### Crystals of space group P-3m1 and their formation energy, density and mean nearest-neighbour distance

We consider here 10 crystals of space group P-3m1, whose formation energy, density and mean nearest-neighbour distance were computed with PBE in VASP and are listed in the table that follows. The mean atomic mass is not a result of the calculations but follows directly from the chemical formula.

<table>
<tr><th>crystal</th><th>formation energy (eV/atom)</th><th>mean atomic mass (u)</th><th>density (g/cm³)</th><th>mean nearest-neighbour distance (Å)</th></tr>
<tr><td>Cr2CN</td><td>-0.17</td><td>32.5</td><td>5.539</td><td>1.928</td></tr>
<tr><td>Au3Bi2PS6</td><td>0.08</td><td>102.7</td><td>8.346</td><td>2.704</td></tr>
<tr><td>Rb3Cr2AgO8</td><td>-1.81</td><td>42.6</td><td>3.919</td><td>1.985</td></tr>
<tr><td>RbLi2Au3</td><td>-0.38</td><td>115.0</td><td>8.038</td><td>2.799</td></tr>
<tr><td>Ba2ZrHfS6</td><td>-1.78</td><td>73.7</td><td>4.720</td><td>2.730</td></tr>
<tr><td>Al5Cu</td><td>-0.01</td><td>33.1</td><td>3.501</td><td>2.727</td></tr>
<tr><td>NaLiSn4O6</td><td>-1.29</td><td>50.1</td><td>5.212</td><td>2.260</td></tr>
<tr><td>VMnP2</td><td>-0.68</td><td>42.0</td><td>5.361</td><td>2.341</td></tr>
<tr><td>SrZn2Si2</td><td>-0.08</td><td>54.9</td><td>4.099</td><td>2.629</td></tr>
<tr><td>K3ScV2O8</td><td>-2.59</td><td>28.0</td><td>2.920</td><td>1.969</td></tr>
</table>

A higher mean atomic mass tends to accompany a larger mean nearest-neighbour distance in this table. Compare NaLiSn4O6 with Al5Cu. With 50.1 u against 33.1 u, NaLiSn4O6 has a higher mean atomic mass, yet its mean nearest-neighbour distance of 2.260 Å is smaller than the 2.727 Å of Al5Cu. Consider Cr2CN and Al5Cu. Their mean atomic masses are nearly equal, 32.5 u against 33.1 u, whereas their mean nearest-neighbour distances, 1.928 Å against 2.727 Å, are not. The extremes of mean nearest-neighbour distance are found in RbLi2Au3 (2.799 Å) and Cr2CN (1.928 Å).